I computed minimum direct gaps for 12 crystals of space group Cm that contain arsenic with HSE06@PBE, using GPAW 26.7.0. The results are in the table. Before computing the values, I relaxed the structures with r2SCAN. The mean atomic mass is not computed. I derived it from the formula.

| crystal | mean atomic mass (u) | minimum direct gap (eV) |
|---|---|---|
| Al6AsN5 | 26 | 2.2 |
| Al5AsP4 | 33 | 2.5 |
| Al4Ga2AsP5 | 40 | 2.4 |
| Al5As4P | 47 | 2.6 |
| Al6GaAs6P | 51 | 2.3 |
| Al5GaAs6 | 55 | 2.2 |
| Al4In2As3P3 | 55 | 2.3 |
| Al4GaAs5 | 55 | 2.4 |
| Ga3AsP2 | 58 | 1.8 |
| AlGa3As3P | 61 | 1.7 |
| In8AsP7 | 76 | 1.1 |
| In5AsP4 | 77 | 1.0 |

Where the minimum direct gap is larger, the mean atomic mass is mostly lower. One exception: Al4GaAs5 has a larger minimum direct gap than Al6AsN5, 2.4 eV against 2.2 eV, but its mean atomic mass is higher, 55 u against 26 u.

The minimum direct gap is largest for Al5As4P, with 2.6 eV, and smallest for In5AsP4, with 1.0 eV. Averaged over the 9 crystals that contain aluminium, the minimum direct gap is 2.3 eV. For the others it is 1.3 eV.